**Calculated values of net spin moment per atom, formation energy, lattice parameter a and density for crystals with the spinel structure that contain oxygen**

Calculations with PBEsol in VASP gave the net spin moment per atom, formation energy, lattice parameter a and density of 10 crystals with the spinel structure that contain oxygen, which are listed in the table.

\begin{tabular}{lrrrr}
\hline
crystal & net moment per atom (μB) & formation energy (eV/atom) & a (Å) & density (g/cm³) \\
\hline
In2NiO4 & 0.286 & -1.2404 & 8.900 & 6.6 \\
In2FeO4 & 0.585 & -1.3899 & 8.959 & 6.5 \\
Co2NiO4 & 0.286 & -1.0722 & 7.969 & 6.3 \\
Cr2CuO4 & 0.714 & -1.6701 & 8.251 & 5.5 \\
TiCo2O4 & 0.857 & -1.7279 & 8.307 & 5.3 \\
Cr2FeO4 & 0.285 & -1.7421 & 8.278 & 5.2 \\
AlCo2O4 & 0.988 & -1.5956 & 8.148 & 5.1 \\
TiFe2O4 & 1.143 & -1.8962 & 8.402 & 5.0 \\
AlFe2O4 & 1.286 & -1.8153 & 8.259 & 4.8 \\
Al2NiO4 & 0.286 & -2.3754 & 8.071 & 4.5 \\
\hline
\end{tabular}

The highest density in the table belonged to In2NiO4 (6.6 g/cm³), the lowest to Al2NiO4 (4.5 g/cm³). The formation energy mostly rose with the density across the table. An exception appeared between TiCo2O4 and AlCo2O4. The density was 5.3 g/cm³ for TiCo2O4 and 5.1 g/cm³ for AlCo2O4, but the formation energy was -1.7279 eV/atom and -1.5956 eV/atom, so the formation energy of TiCo2O4 was lower. The 3 crystals that contain aluminium had a mean density of 4.8 g/cm³. The others had a mean of 5.8 g/cm³.